## Computed formation energies of crystals of space group P6_422

Calculations with PBE, run in CP2K 2026.2, gave the formation energies of 8 crystals of space group P6_422, which are listed in the table. The mean atomic mass was taken from the chemical formula and was not calculated.

\begin{tabular}{lrr}
\hline
crystal & formation energy (eV/atom) & mean atomic mass (u) \\
\hline
WSi2 & -0.22 & 80 \\
WPb2 & 1.14 & 199 \\
GeO2 & -1.43 & 35 \\
TiO2 & -3.01 & 27 \\
CO2 & -0.52 & 15 \\
NbCu2 & 0.22 & 73 \\
SnO2 & -1.03 & 50 \\
NbSi2 & -0.56 & 50 \\
\hline
\end{tabular}

The highest formation energy in the table was found for WPb2 (1.14 eV/atom), the lowest formation energy for TiO2 (-3.01 eV/atom). A higher formation energy tended to go with a higher mean atomic mass in this set. The tendency did not hold for CO2 and GeO2. Although the formation energy of CO2 was higher (-0.52 eV/atom, compared with -1.43 eV/atom), its mean atomic mass came out lower (15 u, compared with 35 u).